So far, 16 sheets that contain selenium have been calculated with HSE06 in VASP, and their electron affinity, band gap and ionisation energy are listed in the table. These results rest on structures relaxed earlier with PBE+D3(BJ).

```
crystal	form	electron affinity (eV)	band gap (eV)	ionisation energy (eV)
P2Se3	3 layers	3.5	2.325	5.79
GaSe	3 layers	3.7	2.068	5.72
MoSe2	parallel, Se over Se	3.7	1.967	5.71
WSe2	2 layers	3.6	1.813	5.37
InSe	turned 180°, Se over a hollow	4.3	1.714	6.01
PtSe2	turned 180°, Se over Se	4.4	1.452	5.85
Bi4Te5Se	single layer	4.3	1.389	5.72
Bi2Sb2Te3Se3	single layer	4.4	1.075	5.52
HfSe2	3 layers	4.9	1.048	5.93
ZrHf3Se8	2 layers	4.9	1.038	5.95
BiSb3Te5Se	single layer	4.2	1.036	5.23
Bi2Se3	parallel, Se over a deeper Se	5.0	0.920	5.88
Bi4Te3Se3	2 layers	4.6	0.895	5.54
ZrHfSe4	4 layers	5.0	0.888	5.93
Bi2TeSe2	2 layers	4.7	0.861	5.54
Sb4Se3S3	2 layers	4.9	0.669	5.57
```

In general, the band gap is smaller where the electron affinity is larger, with some exceptions. The trend does not hold for PtSe2 and BiSb3Te5Se. Although PtSe2 has the larger electron affinity (4.4 eV against 4.2 eV), its band gap is larger: 1.452 eV against 1.036 eV. Taking the 3 crystals that contain hafnium separately, their mean electron affinity is 4.9 eV, and that of the others 4.3 eV.